**Crystals that contain oxygen: calculated maximum atomic spin moments**

The following values of maximum atomic spin moments for 15 crystals that contain oxygen are calculated, not measured. The calculations used WC as implemented in FLEUR MaX-R8.1. All structures used here had previously been relaxed with PBE. The mean atomic mass is not a calculated result but follows directly from the formula.

| crystal | mean atomic mass (u) | max. spin moment of an atom (μB) |
|---|---|---|
| LiNiO2 (C2/m) | 24.4 | 0.7 |
| MnO (rock salt) | 35.5 | 4.2 |
| Sr2VO4 (I4/mmm) | 41.5 | 0.7 |
| Sr2CrO4 (I4/mmm) | 41.6 | 1.7 |
| MoO2 (P4_2/mnm) | 42.6 | 1.4 |
| TaNb2VO8 (P-1) | 45.5 | 1.9 |
| Sr2MgReO6 (Fm-3m) | 48.2 | 0.5 |
| MnPdO2 (P4/mmm) | 48.3 | 4.3 |
| Sr2ZnReO6 (Fm-3m) | 52.3 | 0.5 |
| Sr2OsGeO6 (Fm-3m) | 53.4 | 1.1 |
| MnCd3O4 (P4/mmm) | 57.0 | 4.5 |
| Ba2CaIrO6 (Fm-3m) | 60.3 | 1.2 |
| ScCrAu2O4 (P-3m1) | 69.4 | 2.7 |
| ScNiAu2O4 (P-3m1) | 70.2 | 0.9 |
| CrBiPO (P4/nmm) | 77.0 | 2.0 |

Although the mean atomic mass is nearly equal for Sr2MgReO6 and MnPdO2 (48.2 u against 48.3 u), their maximum atomic spin moment differs markedly: 0.5 μB against 4.3 μB. The mean atomic mass and the maximum atomic spin moment do not appear to be related in any consistent way here. Among the 3 crystals that contain manganese, the maximum atomic spin moment averages 4.3 μB. Among the remaining crystals it averages 1.3 μB.